Using MACE 0.3.16, MACE-MPA-0 calculations were carried out for 8 crystals that contain magnesium. The table holds their calculated transverse speed of sound, minimum optical phonon frequency and Poisson's ratio. The mean atomic mass column followed directly from each formula and was not calculated.

```
crystal                transverse speed of sound (km/s)  mean atomic mass (u)  min. optical phonon at Γ (cm⁻¹)  Poisson's ratio
Mg2Cd6Se5S3 (Cm)                                   1.80                  75.9                            29.93            0.349
MgZnCu2O4 (Pm)                                     2.33                  35.1                            70.48            0.400
Mg3Ni3P4 (P-43m)                                   2.65                  37.3                            89.05            0.371
MgAlAu (half-Heusler)                              1.86                  82.8                           175.58            0.341
Mg2SiSnN4 (I-4)                                    4.22                  31.4                           201.79            0.276
MgZnCd2O4 (Amm2)                                   2.16                  47.3                            54.22            0.384
Li2LuMg (Heusler)                                  1.95                  53.3                           130.41            0.296
MgSc4ZnO8 (F-43m)                                  4.27                  28.4                           114.63            0.296
```

The highest Poisson's ratio in the table belonged to MgZnCu2O4 (0.400), the lowest to Mg2SiSnN4 (0.276). The minimum optical phonon frequency mostly fell as the Poisson's ratio rose across the table. Against this, MgZnCu2O4 had a higher Poisson's ratio than Mg2Cd6Se5S3 (0.400 and 0.349), while its minimum optical phonon frequency was higher (70.48 cm⁻¹ and 29.93 cm⁻¹).